Values of maximum shift of a host atom and defect formation energy in niobium vacancies

Using VASP and PBE, we obtained the maximum shift of a host atom and defect formation energy of 16 niobium vacancies, listed in the table that follows.

```
crystal,crystal structure,defect,max. shift of a host atom (Å),defect formation energy (eV)
NaLiNb2O6,R3,"Nb vacancy (3-fold site), cell of 39 atoms",1.39,14.24
Na2TaNbO6,R-3,"Nb vacancy, cell of 39 atoms",0.41,17.32
Nb3Os,Pm-3n,"Nb vacancy, cell of 31 atoms",0.27,3.47
ScNbH2,Pmmm,"Nb vacancy, cell of 31 atoms",0.21,2.13
TaNb2Ru9,P4/mmm,"Nb vacancy, cell of 23 atoms",0.15,4.18
ZrNbF6,Fm-3m,"Nb vacancy, cell of 31 atoms",0.15,-2.39
NbVC2,R-3m,"Nb vacancy, cell of 27 atoms",0.14,4.35
HfTaNbC3,I4mm,"Nb vacancy, cell of 29 atoms",0.14,4.87
TaNb2N3,P-6m2,"Nb vacancy, cell of 23 atoms",0.12,3.71
NbAs2,C2/m,"Nb vacancy, cell of 35 atoms",0.11,3.96
Ti2NbCN2,P3m1,"Nb vacancy, cell of 23 atoms",0.11,3.20
HfNb2VC4,R3m,"Nb vacancy (site 1 of 2), cell of 31 atoms",0.10,5.04
Zr3NbC4,R-3m,"Nb vacancy, cell of 31 atoms",0.09,7.30
Nb2C,CdI2 type,"Nb vacancy, cell of 26 atoms",0.09,3.74
NbCr2,cubic Laves,"Nb vacancy, cell of 23 atoms",0.08,4.01
NbH2,fluorite,"Nb vacancy, cell of 47 atoms",0.03,1.51
```

The Nb vacancy in NaLiNb2O6 has the largest maximum shift of a host atom in the table, at 1.39 Å, and the Nb vacancy in NbH2 has the smallest maximum shift of a host atom, at 0.03 Å. In this table, the defect formation energy shows no clear dependence on the maximum shift of a host atom. Defect energies are for neutral defects, with atoms exchanged with the pure elements.